Listed: ionisation energy, electron affinity and mean nearest-neighbour distance of 16 single layers that contain sulfur, computed with PBE in CP2K.

```
crystal      ionisation energy (eV)  electron affinity (eV)  mean nearest-neighbour distance (Å)
Ti2SeS3                       6.404                   5.924                               2.4383
Sn2Se3S                       6.275                   5.494                               2.7017
BiSb3Te4S2                    5.209                   4.443                               2.9747
WSeS                          5.325                   3.705                               2.4640
PtSnSeS3                      5.780                   4.680                               2.4695
BiSb3Te4SeS                   5.165                   4.481                               2.9888
GeSnS4                        6.595                   5.608                               2.4863
MoSeS                         5.529                   4.024                               2.4680
GeSn2S6                       6.970                   5.727                               2.5002
Zr4TeSe4S3                    5.754                   5.321                               2.6374
ZrHf2TeSe4S                   5.227                   5.041                               2.6622
W2SeS3                        5.514                   3.756                               2.4356
Mo2SeS3                       5.779                   4.172                               2.4395
HfPtS4                        6.253                   5.317                               2.4573
Mo3Se2S4                      5.619                   4.030                               2.4435
Bi4Sb2S9                      6.324                   5.585                               2.7569
```

At 5.924 eV, the electron affinity of Ti2SeS3 is the largest in the table. The smallest is that of WSeS, at 3.705 eV. Where the electron affinity is larger, the ionisation energy is usually higher as well. Compare BiSb3Te4SeS (electron affinity 4.481 eV, ionisation energy 5.165 eV) with MoSeS (electron affinity 4.024 eV, ionisation energy 5.529 eV). BiSb3Te4SeS has the larger electron affinity, yet the lower ionisation energy. The mean electron affinity is 4.075 eV for the 3 crystals that contain molybdenum and 5.006 eV for all others.